Computed minimum optical phonon frequency and formation energy for a set of crystals that contain germanium

For 12 crystals that contain germanium, the minimum optical phonon frequency and formation energy were calculated with SevenNet-l3i5 in SevenNet 0.13.0 and are given in the table.

| crystal | min. optical phonon at Γ (cm⁻¹) | formation energy (eV/atom) |
|---|---|---|
| Mo2GeSn (P3m1) | 107 | 0.3221 |
| SiGe7 (Pmm2) | 74 | 0.0006 |
| Ti2GeSnO6 (Fm-3m) | -262 | -2.0553 |
| Ge4Sn5Pb (R3m) | 16 | 0.0689 |
| Mg2GeSnO6 (C2/m) | 73 | -1.9515 |
| NiPt2IrGe2 (P-4m2) | 34 | -0.3149 |
| V2Pd3PtGe2 (Pm) | 53 | -0.3373 |
| Ti2CdGeO6 (R3) | 93 | -2.2260 |
| Si6GeSn (P-42m) | 97 | 0.0899 |
| GeSn2N4 (P2_1/m) | 63 | 0.1736 |
| GeTe (R3m) | 107 | -0.0976 |
| GeSn2C5 (P3m1) | -526 | 1.1973 |

No clear link between formation energy and minimum optical phonon frequency appears here.

In the table, a negative phonon frequency stands for an imaginary one, and any imaginary frequency means the structure is unstable as given.